# Density of states near the Fermi level, maximum shift of a host atom and defect formation energy of boron interstitials in crystals that contain nitrogen

Below are the density of states near the Fermi level, maximum shift of a host atom and defect formation energy of 12 boron interstitials in crystals that contain nitrogen, all computed with PBE using VASP.

```
crystal,crystal structure,defect,DOS within 0.4 eV of the Fermi level (states/eV per atom),max. shift of a host atom (Å),defect formation energy (eV)
HfTi2N3,P-3m1,"B interstitial, cell of 25 atoms",0.381,0.46,4.931
Ta2NbN3,Pmc2_1,"B interstitial, cell of 25 atoms",0.243,0.28,4.434
HfTiN2,P-6m2,"B interstitial, cell of 37 atoms",0.326,0.59,4.193
VWN2,P6_3/mmc,"B interstitial, cell of 33 atoms",0.320,0.12,3.844
HfTi2CN2,P3m1,"B interstitial, cell of 25 atoms",0.349,0.52,3.320
TaMoN,P4/nmm,"B interstitial, cell of 25 atoms",0.318,0.34,1.982
Hf4CS2N,P-3m1,"B interstitial, cell of 33 atoms",0.254,1.36,1.717
HfWN2,P-6m2,"B interstitial, cell of 33 atoms",0.410,1.63,1.085
TaNbN,P31m,"B interstitial, cell of 28 atoms",0.462,0.11,0.795
W3MoN4,P3m1,"B interstitial, cell of 33 atoms",0.580,1.07,0.612
WN,wurtzite,"B interstitial, cell of 37 atoms",0.568,1.18,0.302
WMoN2,P3m1,"B interstitial, cell of 37 atoms",0.571,1.10,0.051
```

Crystals with a higher density of states near the Fermi level mostly have a lower defect formation energy. The B interstitial in HfTi2N3 and the B interstitial in Hf4CS2N are an exception. With 0.381 states/eV per atom against 0.254 states/eV per atom, the B interstitial in HfTi2N3 has the higher density of states near the Fermi level, yet its defect formation energy of 4.931 eV is higher than the 1.717 eV of the B interstitial in Hf4CS2N.